## Calculated values for crystals that contain sulfur: density and volume per atom

Each of the 15 crystals that contain sulfur in the table has been treated with CHGNet 0.3.0+D3(BJ) in the chgnet package, and the density and volume per atom given there are the results of these calculations.

```
crystal,density (g/cm³),volume per atom (Å³)
HfSn3S8 (P-3m1),5.0,22.0
WMoSe2S2 (P-6m2),7.4,18.7
WMoSe3S (P3m1),7.9,19.2
WMo3S8 (Pmm2),5.7,17.5
WSeS (P-3m1),8.7,18.7
ZrHf2S6 (P-3m1),5.3,22.2
AlCuS2 (P1),3.6,18.0
W2Se3S (P3m1),9.1,19.4
CdCu2SnS4 (I-42m),4.9,20.7
GaS (R-3m),4.1,20.7
W3MoS8 (Pmm2),7.1,17.7
MoSeS (Pm),6.2,18.5
ZnHgSeS (P3m1),6.5,24.2
WMo2S6 (Cm),6.0,17.5
Zr3Se2S4 (P-1),4.4,23.3
```

A close match in volume per atom does not guarantee a similar density. For WSeS and MoSeS, the volume per atom is 18.7 Å³ and 18.5 Å³, whereas the density is 8.7 g/cm³ and 6.2 g/cm³. No clear relation between volume per atom and density emerges from this table. Expressed as a formula, density equals the mean atomic mass in u divided by the volume per atom in Å³, multiplied by 1.6605 to give g/cm³.